The table below lists the volume per atom and band gap of 14 crystals of space group R-3m. I calculated all values with GFN1-xTB in tblite.

```
crystal      volume per atom (Å³)  band gap (eV)
Ge3SnC4                      13.4            0.6
CuAg3Br2Cl2                  21.8            1.2
Si2C3                        10.3            0.0
CuAg3I4                      27.7            1.6
Si5GeN8                       9.2            2.1
Si5SnN8                       9.3            2.2
BP                           12.1            1.3
Si3Ge2                       22.8            0.4
CuAg3Cl4                     20.2            0.8
Ag2BrCl                      23.4            1.8
ZrSi5N8                       9.5            1.3
B4PN3                        10.9            2.4
C                             8.6            0.0
Si5CN8                        8.5            0.6
```

Knowing the volume per atom of a crystal in this table does not help much in guessing its band gap. The volumes per atom range from 8.5 Å³ for Si5CN8 up to 27.7 Å³ for CuAg3I4.